# Maximum atomic spin moment and maximum gap near the Fermi level computed for point defects in crystals that contain oxygen

Here are 9 point defects in crystals that contain oxygen. For each I give the maximum atomic spin moment and maximum gap near the Fermi level as I calculated them at the HISS level with the unnamed plane-wave code. I should mention that the geometries were relaxed beforehand with r2SCAN.

| crystal | crystal structure | defect | max. spin moment of an atom (μB) | max. gap near the Fermi level (eV) |
|---|---|---|---|---|
| BaGeB2O6 | R-3 | Al-doped, cell of 70 atoms | 0.11 | 6.23 |
| ZnGeO3 | Pnma | In-doped, cell of 40 atoms | 0.21 | 4.27 |
| SiO2 | P3_221 | Bi-doped, cell of 27 atoms | 0.34 | 4.42 |
| ScNbO4 | P2/c | Sn-doped, cell of 48 atoms | 0.40 | 4.77 |
| Ba4Zr3O10 | I4/mmm | Cs-doped, cell of 34 atoms | 0.48 | 3.96 |
| SrO2 | Cmcm | La-doped, cell of 36 atoms | 0.51 | 4.13 |
| TiO2 | rutile | 6.25% Br | 0.67 | 2.56 |
| LiRuBi2O6 | P2_1/c | Li vacancy, cell of 39 atoms | 1.86 | 1.25 |
| Ba2LaRuO6 | R-3 | N-doped, cell of 30 atoms | 2.01 | 2.52 |

There is a loose tendency for crystals with a larger maximum gap near the Fermi level to have a smaller maximum atomic spin moment. One case that goes against this is Sn-doped ScNbO4 and In-doped ZnGeO3: Sn-doped ScNbO4 has the larger maximum gap near the Fermi level of the two (4.77 eV against 4.27 eV), yet its maximum atomic spin moment of 0.40 μB is larger than the 0.21 μB of In-doped ZnGeO3. The spread in maximum gap near the Fermi level is set by Al-doped BaGeB2O6, at 6.23 eV, and the Li vacancy in LiRuBi2O6, at 1.25 eV.